# Crystals of three elements and their static permittivity, mean nearest-neighbour distance and electronic permittivity

We use VASP 6.6.1 with PBE+D3(BJ) to calculate the static permittivity, mean nearest-neighbour distance and electronic permittivity of 6 crystals of three elements. The table shows the results.

```
crystal,static relative permittivity,mean nearest-neighbour distance (Å),electronic relative permittivity
LiH2N (I-4),6,1.284,2.79
MgCdCl4 (C2/m),6,2.539,3.19
KH2N (P4_2/ncm),10,1.481,2.85
CaSnO2 (P4mm),14,2.216,5.73
HfBrN (Pmmn),15,2.326,5.41
ZrSn2S6 (P-3m1),22,2.573,8.63
```

Crystals with a higher electronic permittivity tend to have a larger mean nearest-neighbour distance as well. Compared with MgCdCl4, CaSnO2 goes against the trend. It has a higher electronic permittivity, 5.73 instead of 3.19, and still its mean nearest-neighbour distance of 2.216 Å is smaller than the 2.539 Å of MgCdCl4. At 2.573 Å, the mean nearest-neighbour distance of ZrSn2S6 is the largest mean nearest-neighbour distance in the table. The smallest mean nearest-neighbour distance belongs to LiH2N, with 1.284 Å.